Calculations with PBEsol in Quantum ESPRESSO gave the formation energies listed here. The table holds 12 crystals of space group R3m. Note on the mass column: it is taken from the formula, not from the calculations.

| crystal | formation energy (eV/atom) | mean atomic mass (u) |
|---|---|---|
| La2ScAlN4 | −1.2879 | 51 |
| ZnAlSbS | −0.3996 | 62 |
| InTlP2 | 0.0055 | 95 |
| Al2GaIn2As5 | −0.2891 | 73 |
| ZnAlPS | −0.7091 | 39 |
| LiFe6Ge3Sn | −0.1098 | 62 |
| Ge9Sn | 0.0264 | 77 |
| Y2CoAgBi2 | −0.5189 | 127 |
| Al3GaIn3Sb7 | −0.0821 | 96 |
| Nb2Co9Mo | −0.1518 | 68 |
| ZnAlAsS | −0.6239 | 50 |
| Zn6CdO7 | −1.3774 | 44 |

The highest formation energy in the table belongs to Ge9Sn. The lowest belongs to Zn6CdO7. Compare mean atomic mass and formation energy. In most cases, the crystal with the higher mean atomic mass also has the higher formation energy.

The tendency does not hold for Y2CoAgBi2 and LiFe6Ge3Sn. The mean atomic mass is 127 u for Y2CoAgBi2 and 62 u for LiFe6Ge3Sn. The formation energy is −0.5189 eV/atom for Y2CoAgBi2 and −0.1098 eV/atom for LiFe6Ge3Sn, so lower for Y2CoAgBi2. The mean atomic mass of La2ScAlN4 is 51 u. For ZnAlAsS, it is 50 u, nearly the same. But the formation energy values are −1.2879 eV/atom and −0.6239 eV/atom. Consider the 4 crystals that contain zinc. On average their formation energy is −0.7775 eV/atom. The remaining crystals average −0.3010 eV/atom. The formation energy rises down the group in ZnAlPS −0.7091 eV/atom, ZnAlAsS −0.6239 eV/atom, ZnAlSbS −0.3996 eV/atom. There is no step where it falls.